## Elastic constant C13 and effective electron mass of crystals that contain mercury, calculated values

For 6 crystals that contain mercury, the elastic constant C13 and effective electron mass listed here were obtained from calculations with LDA, carried out in Quantum ESPRESSO 7.5.

```
crystal            C13 (GPa)  electron mass (mₑ)
Cu2HgSiS4 (I-42m)       79.8                0.13
MgHgO2 (R-3m)           66.8                0.37
ZnCd2HgS4 (P-4m2)       64.7                0.08
BeHgS2 (R3m)            58.7                0.13
MgHgS2 (R3m)            45.1                0.09
AlGaHgS4 (I-4)          38.2                0.20
```

Comparison of the effective electron mass with the elastic constant C13 reveals no consistent tendency in either direction. The elastic constant C13 ranges from 38.2 GPa for AlGaHgS4 to 79.8 GPa for Cu2HgSiS4.

It should be borne in mind that such calculations do not establish whether all these crystals can be made. Some of them are purely hypothetical.